This table gives the formation energy and effective electron mass of 15 crystals of space group Pmm2. The values are results of calculations with LDA in GPAW. The mean atomic mass is not a result of the calculations. It follows directly from the formula.

```json
[
  {"crystal": "Zn4TeSe2S", "formation energy (eV/atom)": -0.6403, "electron mass (mₑ)": 0.10, "mean atomic mass (u)": 72.4},
  {"crystal": "Zn2Cd2SeS3", "formation energy (eV/atom)": -0.7318, "electron mass (mₑ)": 0.11, "mean atomic mass (u)": 66.3},
  {"crystal": "BaZr2PbO6", "formation energy (eV/atom)": -3.2416, "electron mass (mₑ)": 0.65, "mean atomic mass (u)": 62.3},
  {"crystal": "Zr2SnPbO6", "formation energy (eV/atom)": -2.7889, "electron mass (mₑ)": 0.34, "mean atomic mass (u)": 60.4},
  {"crystal": "Mg2Cd2SeS3", "formation energy (eV/atom)": -1.0453, "electron mass (mₑ)": 0.17, "mean atomic mass (u)": 56.1},
  {"crystal": "Ba2TiSnO6", "formation energy (eV/atom)": -3.0297, "electron mass (mₑ)": 1.13, "mean atomic mass (u)": 53.7},
  {"crystal": "Be2Cd2SeS3", "formation energy (eV/atom)": -0.7939, "electron mass (mₑ)": 0.19, "mean atomic mass (u)": 52.2},
  {"crystal": "Al3InSbP3", "formation energy (eV/atom)": -0.3625, "electron mass (mₑ)": 0.30, "mean atomic mass (u)": 51.3},
  {"crystal": "BaSrZr2O6", "formation energy (eV/atom)": -3.6634, "electron mass (mₑ)": 0.56, "mean atomic mass (u)": 50.3},
  {"crystal": "Al4SbAsP2", "formation energy (eV/atom)": -0.4208, "electron mass (mₑ)": 0.27, "mean atomic mass (u)": 45.8},
  {"crystal": "Zr3GeO8", "formation energy (eV/atom)": -3.3041, "electron mass (mₑ)": 0.50, "mean atomic mass (u)": 39.5},
  {"crystal": "B4SbAsP2", "formation energy (eV/atom)": -0.0677, "electron mass (mₑ)": 0.30, "mean atomic mass (u)": 37.7},
  {"crystal": "Zr2TiGeO8", "formation energy (eV/atom)": -3.1331, "electron mass (mₑ)": 0.56, "mean atomic mass (u)": 35.9},
  {"crystal": "Al4AsP3", "formation energy (eV/atom)": -0.5718, "electron mass (mₑ)": 0.30, "mean atomic mass (u)": 34.5},
  {"crystal": "Mg2TiSnO6", "formation energy (eV/atom)": -2.5417, "electron mass (mₑ)": 0.45, "mean atomic mass (u)": 31.1}
]
```

- Crystals with a higher formation energy tend to have a smaller effective electron mass. The rule is not strict.
- Compare B4SbAsP2 and Zn2Cd2SeS3. The formation energy of B4SbAsP2 is higher, at −0.0677 eV/atom against −0.7318 eV/atom. Yet its effective electron mass is larger: 0.30 mₑ against 0.11 mₑ.
- At the top of the range lies B4SbAsP2, with a formation energy of −0.0677 eV/atom. At the bottom lies BaSrZr2O6, with −3.6634 eV/atom.
- The mean formation energy is −3.1004 eV/atom among the 7 crystals that contain oxygen. It is −0.5793 eV/atom among all other entries.

Calculations of this kind do not show whether all of these crystals can be made. Some of them exist only on paper.